The following table contains density, longitudinal speed of sound, shear modulus and Poisson's ratio for 8 crystals that contain cobalt. The values were calculated with SevenNet at the SevenNet-0 level.

| crystal | density (g/cm³) | longitudinal speed of sound (km/s) | shear modulus (GPa) | Poisson's ratio |
|---|---|---|---|---|
| Al3CoCu (P3m1) | 4.771 | 6.06 | 40.71 | 0.3488 |
| Co4Se7S (R3) | 6.943 | 4.91 | 42.59 | 0.3298 |
| CoCuPtRu (P4mm) | 13.503 | 4.64 | 52.65 | 0.3895 |
| CoNiP2 (P-3m1) | 6.234 | 6.48 | 37.50 | 0.4165 |
| Co2Cu4PtRu (P4mm) | 11.192 | 4.44 | 39.57 | 0.3909 |
| TiTaCo9W (P4mm) | 11.071 | 5.14 | 61.84 | 0.3659 |
| ThCo2H2 (P6/mmm) | 10.011 | 4.01 | 22.76 | 0.4178 |
| FeCo4 (C2/m) | 8.755 | 5.53 | 60.52 | 0.3536 |

The density is mostly lower where the longitudinal speed of sound is higher. This tendency is not followed by CoCuPtRu and ThCo2H2. Although CoCuPtRu has the higher longitudinal speed of sound (4.64 km/s against 4.01 km/s), its density is higher (13.503 g/cm³ against 10.011 g/cm³). Of all entries, the density is highest for CoCuPtRu (13.503 g/cm³) and lowest for Al3CoCu (4.771 g/cm³).

Whether each of these crystals can actually be made is not shown by such calculations, and some are known only on paper.